For 10 point defects in crystals that contain tellurium, change in volume per atom and distance to the site's neighbours were computed. The method was PBE, and the program was GPAW. The table shows the results.

| crystal | crystal structure | defect | change in volume (%) | mean distance to neighbours (Å) |
|---|---|---|---|---|
| Te2Se | C2 | P-doped, cell of 27 atoms | -2.47 | 2.462 |
| Cs2TeCl6 | Fm-3m | Tl-doped, cell of 36 atoms | -1.65 | 3.732 |
| Zn5HgTe4Se2 | P3m1 | 25% Sb | -1.28 | 2.669 |
| TaTe4 | Cccm | Ti-doped, cell of 30 atoms | 0.03 | 2.880 |
| ZnCdTeSe | P3m1 | Bi-doped, cell of 36 atoms | 0.31 | 2.731 |
| Cd5Te3Se2 | R3m | Bi-doped, cell of 30 atoms | 0.49 | 2.861 |
| FeTeSe | Pmn2_1 | 12.5% Mn | 0.66 | 2.500 |
| ZnSnTeC | I2_12_12_1 | 25% Sb, −1% biaxial strain in the (001) plane | 0.94 | 2.225 |
| Zn2TeSe | P3m1 | 5.56% Al | 1.17 | 2.585 |
| ZnHgTeS | R3m | Cl-doped, cell of 32 atoms | 2.49 | 3.005 |

The change in volume per atom and the distance to the site's neighbours show no clear relation in this table. Tl-doped Cs2TeCl6 has the largest distance to the site's neighbours in the table, 3.732 Å. The smallest distance to the site's neighbours belongs to ZnSnTeC with 25% Sb, with 2.225 Å.